Using the unnamed code with r2SCAN, I obtained the distance to the site's neighbours, gap between filled and empty levels and maximum atomic spin moment of 12 antimony-doped crystals that contain oxygen, listed in the table below.

| crystal | crystal structure | defect | mean distance to neighbours (Å) | gap between filled and empty levels (eV) | max. spin moment of an atom (μB) |
|---|---|---|---|---|---|
| GeNi2O4 | spinel | Sb-doped, cell of 28 atoms | 2.2400 | 0.00 | 1.65 |
| MgTiO3 | R-3 | Sb-doped, cell of 40 atoms | 2.2210 | 0.00 | 0.12 |
| ZrO2 | P2_1/c | Sb-doped, cell of 48 atoms | 2.2101 | 0.53 | 0.19 |
| Sr4SnO6 | R-3c | Sb-doped, cell of 44 atoms | 2.1580 | 0.08 | 0.19 |
| Sn2O3 | – | Sb-doped, sheet, cell of 30 atoms | 2.1334 | 0.48 | 0.18 |
| LuScSi2O7 | C2 | Sb-doped, cell of 44 atoms | 2.0196 | 0.88 | 0.23 |
| TiZnO3 | R-3 | Sb-doped, cell of 40 atoms | 2.0074 | 0.07 | 0.16 |
| GeBi2O5 | Cmc2_1 | Sb-doped, cell of 32 atoms | 1.9794 | 0.70 | 0.21 |
| MgSiO3 | C2/c | Sb-doped, cell of 60 atoms | 1.9746 | 1.07 | 0.22 |
| Y2Si2O7 | P2_1/m | Sb-doped, cell of 44 atoms | 1.9604 | 1.26 | 0.18 |
| YScSi2O7 | C2 | Sb-doped, cell of 33 atoms | 1.9468 | 1.18 | 0.22 |
| HfSiO4 | I4_1/amd | Sb-doped, cell of 48 atoms | 1.9349 | 0.81 | 0.14 |

As a rule, though with some exceptions, I find a smaller distance to the site's neighbours for crystals whose gap between filled and empty levels is larger. For Sb-doped ZrO2 and Sb-doped TiZnO3, the trend is reversed: Sb-doped ZrO2 has the larger gap between filled and empty levels of the two (0.53 eV and 0.07 eV), but the distance to the site's neighbours of Sb-doped ZrO2 (2.2101 Å) is larger than that of Sb-doped TiZnO3 (2.0074 Å). The 5 crystals that contain silicon have a mean gap between filled and empty levels of 1.04 eV, compared with 0.27 eV for the others.